# Electron affinity, surface energy and band gap of films that contain aluminium

Listed below are 9 films that contain aluminium together with their electron affinity, surface energy and band gap. All values were calculated with PBE using CP2K.

| crystal | crystal structure | film | electron affinity (eV) | surface energy (J/m²) | band gap (eV) |
|---|---|---|---|---|---|
| ScAlN2(11-20) | P3m1 | 10.0 Å | 1.961 | 1.370 | 2.2 |
| LaAlO3(100) | I4/mcm | 5.4 Å | 1.990 | 1.093 | 3.7 |
| AlN(10-10) | wurtzite | 5.4 Å | 3.182 | 2.006 | 2.5 |
| Al2GaSb3(11-20) | P3m1 | 4.4 Å | 3.803 | 0.420 | 1.3 |
| Al2O3(001) | C2/m | 16.5 Å | 3.818 | 1.500 | 2.7 |
| Al3PN2(110) | Cmc2_1 | 5.0 Å | 3.983 | 1.208 | 2.0 |
| AlGa4As5(010) | Cm | 6.1 Å | 4.585 | 0.640 | 0.4 |
| YSc2Al2N5(100) | C2/m | 18.4 Å | 4.734 | 2.661 | 0.6 |
| Al4InAs2P3(11-20) | R3m | 6.0 Å | 5.057 | 0.784 | 0.5 |

- The band gap of LaAlO3(100), 3.7 eV, is the largest value in the table. At the other end, 0.4 eV is obtained for AlGa4As5(010).
- A tendency can be seen for the electron affinity to be smaller in crystals whose band gap is larger.
- An exception is found for Al2O3(001) and ScAlN2(11-20): the band gap of Al2O3(001) is larger (2.7 eV against 2.2 eV), yet its electron affinity is larger (3.818 eV against 1.961 eV).